Crystals that contain indium: mean nearest-neighbour distances

We calculated the mean nearest-neighbour distances of 18 crystals that contain indium with PBE, using Quantum ESPRESSO 7.5, and collected the results in the table below. The mean atomic mass comes straight from the formula, not from the calculations.

| crystal | structure | mean atomic mass (u) | mean nearest-neighbour distance (Å) |
|---|---|---|---|
| V2In4O7 | P-3m1 | 51.78 | 1.9947 |
| Ga3InAsN3 | P3m1 | 55.12 | 2.0677 |
| GaIn2N3 | P3m1 | 56.90 | 2.0711 |
| ZnIn6SnN8 | P3m1 | 61.57 | 2.1086 |
| ScInN2 | Cm | 46.95 | 2.1251 |
| In2O | Pn-3m | 81.88 | 2.2094 |
| InBi2N3 | I4/mmm | 95.80 | 2.2637 |
| GaIn4N5 | R-3m | 59.90 | 2.3013 |
| In2CO | Fd-3m | 64.41 | 2.3755 |
| Be3InSb2P | P-6m2 | 59.48 | 2.3885 |
| Sc3InN | Pm-3m | 52.74 | 2.4205 |
| AlIn3P4 | P-4m2 | 61.92 | 2.5056 |
| Ga3In4As5P2 | R3m | 78.93 | 2.5356 |
| GaIn5As5P | Cm | 87.45 | 2.5863 |
| In4SbAsP2 | Cm | 89.74 | 2.6240 |
| Ga6InSb7 | R3m | 98.96 | 2.6978 |
| InTe | I4/mcm | 121.21 | 3.0480 |
| AlIn3 | I4/mmm | 92.86 | 3.2481 |

The largest mean nearest-neighbour distance belongs to AlIn3 (3.2481 Å), the smallest mean nearest-neighbour distance to V2In4O7 (1.9947 Å). Ordering the crystals by rising mean atomic mass puts them roughly in order of rising mean nearest-neighbour distance too. ZnIn6SnN8 and Sc3InN are an exception. ZnIn6SnN8 has a higher mean atomic mass than Sc3InN (61.57 u and 52.74 u), but a smaller mean nearest-neighbour distance (2.1086 Å and 2.4205 Å). InBi2N3 and AlIn3P4 break the pattern too. With 95.80 u, InBi2N3 has the higher mean atomic mass of the two, while AlIn3P4 has 61.92 u. Even so, InBi2N3 has the smaller mean nearest-neighbour distance: 2.2637 Å, compared with 2.5056 Å for AlIn3P4.

Whether every one of these crystals can actually be made is beyond what these calculations show. Some exist only on paper.